This data set lists the elastic constant C33 and transverse speed of sound of 14 crystals that contain oxygen, all calculated with PET-OMat-S in UPET.

```
crystal     structure  C33 (GPa)  transverse speed of sound (km/s)
ScRuBi2O6          R3      118.2                               2.3
CaWO4          I4_1/a      113.8                               1.7
Ca4Bi2O        I4/mmm       76.0                               2.3
HfTaO4        P-42_1m      353.1                               3.0
GeO2           P3_121       96.3                               2.6
La2MoO6         P-31m      172.7                               2.7
ScAlO3            R3c      244.8                               5.0
Zn4CdO5         I-4m2      149.4                               2.5
MnZn5O6          P3m1      190.6                               2.8
Li2TaCo3O8       R-3m      243.2                               3.2
LaFe2BiO6         R-3      172.4                               2.8
TaNbO4        P-42_1m      320.1                               3.1
TiNbPb2O6      P4/mmm      291.5                               3.0
CaFe4HgO8         R3m      198.0                               3.0
```

Of all entries, HfTaO4 has the highest elastic constant C33, at 353.1 GPa, while Ca4Bi2O has the lowest elastic constant C33, at 76.0 GPa. Across the table, crystals with a higher transverse speed of sound tend to have a higher elastic constant C33 as well, although the trend is not strict.

One departure from this trend is ScAlO3: its transverse speed of sound of 5.0 km/s is higher than that of HfTaO4 (3.0 km/s), yet its elastic constant C33, 244.8 GPa, is lower than the 353.1 GPa of HfTaO4. The mean elastic constant C33 is 305.5 GPa among the 3 crystals that contain tantalum and 165.8 GPa among the rest.